All values in the table below are results of calculations with RPBE in SIESTA. They give the density of states near the Fermi level, density and mean nearest-neighbour distance of 9 crystals that contain aluminium.

| crystal | DOS within 0.2 eV of the Fermi level (states/eV per atom) | density (g/cm³) | mean nearest-neighbour distance (Å) |
|---|---|---|---|
| TaNbAl4Ni2 (Cm) | 0.8 | 6.9 | 2.686 |
| LaAlInAu3 (P2/m) | 0.5 | 10.8 | 2.873 |
| TiAlRu2 (Heusler) | 0.9 | 8.0 | 2.654 |
| TaAl2 (Cmmm) | 0.5 | 7.9 | 2.747 |
| NbAlRu2 (Heusler) | 0.1 | 8.9 | 2.695 |
| Al2CoRh (P4/mmm) | 0.4 | 7.0 | 2.557 |
| TaAl2Rh (P4/mmm) | 0.5 | 9.0 | 2.789 |
| Al2Mo (Cmmm) | 0.7 | 5.4 | 2.636 |
| SrAl2Si2 (P-3m1) | 0.1 | 2.8 | 2.682 |

With respect to the density, the extremes are LaAlInAu3 at 10.8 g/cm³ and SrAl2Si2 at 2.8 g/cm³. A higher density goes, as a rule, with a larger mean nearest-neighbour distance. The tendency does not hold for Al2CoRh and SrAl2Si2. With a density of 7.0 g/cm³, Al2CoRh exceeds SrAl2Si2 (2.8 g/cm³), but the mean nearest-neighbour distance of Al2CoRh, 2.557 Å, is smaller than that of SrAl2Si2, 2.682 Å.